### Crystals of space group P-3m1 and their calculated effective electron mass, mean nearest-neighbour distance, bulk modulus and shear modulus

The effective electron mass, mean nearest-neighbour distance, bulk modulus and shear modulus of the 7 crystals of space group P-3m1 in the following table are calculated values, obtained with PBEsol as implemented in VASP.

```
crystal   electron mass (mₑ)  mean nearest-neighbour distance (Å)  bulk modulus (GPa)  shear modulus (GPa)
AlGa2F9                0.472                               1.8410               123.3                 63.7
Ca2MgS3                0.424                               2.7203                66.6                 42.5
Sr2MgS3                0.413                               2.8236                59.5                 33.5
K2BaS2                 0.324                               3.0765                27.9                 13.8
Cs3Br2Cl               0.308                               3.6030                16.6                  9.5
MgZnCdO3               0.201                               2.1662               161.1                 66.7
CaAg2S2                0.150                               2.6336                70.8                 30.2
```

The mean nearest-neighbour distance is largest for Cs3Br2Cl, at 3.6030 Å, and smallest for AlGa2F9, at 1.8410 Å. The bulk modulus and the mean nearest-neighbour distance tend to move in opposite directions: where the bulk modulus is higher, the mean nearest-neighbour distance is mostly smaller. MgZnCdO3 and AlGa2F9 go against this: MgZnCdO3 has the higher bulk modulus of the two (161.1 GPa against 123.3 GPa), yet its mean nearest-neighbour distance is larger (2.1662 Å against 1.8410 Å).